# Defect formation energy and maximum shift of a host atom of point defects in crystals that contain hafnium

Here are 9 point defects in crystals that contain hafnium. Their defect formation energy and maximum shift of a host atom were calculated with MACE-MPA-0+D3(BJ) in MACE 0.3.16.

```
crystal     crystal structure                                               defect  defect formation energy (eV)  max. shift of a host atom (Å)
Hf2SeS3                  P3m1                     S interstitial, cell of 25 atoms                           1.2                            1.0
ZrHfSe3S                 P3m1                         Zr vacancy, cell of 23 atoms                           6.6                            1.1
HfSnO4                   Cmmm  O vacancy (next to 2 Hf and 1 Sn), cell of 23 atoms                           5.2                            0.7
HfTi3O8                  P2/m                     O interstitial, cell of 25 atoms                           2.2                            0.3
Y2Hf2O7                  C2/m            O vacancy (2-fold site), cell of 32 atoms                           6.1                            0.1
Hf3SeS5                  P3m1            S vacancy (site 2 of 5), cell of 35 atoms                           3.8                            0.1
ZrHf3O8                 I-42m                    Zr interstitial, cell of 25 atoms                           4.6                            0.5
HfSiO4                   Cmmm  O vacancy (next to 1 Hf and 2 Si), cell of 23 atoms                           6.0                            0.3
Hf2CoAuSn2                R3m          Hf vacancy (10-fold site), cell of 23 atoms                           3.1                            0.2
```

Split the table: the 3 crystals that contain sulfur average 0.7 Å in maximum shift of a host atom, the others 0.3 Å. Sorting by the maximum shift of a host atom does not sort the defect formation energy in any clear way. All defects are in the neutral state, with energies referenced to the pure elements as the source and sink of atoms.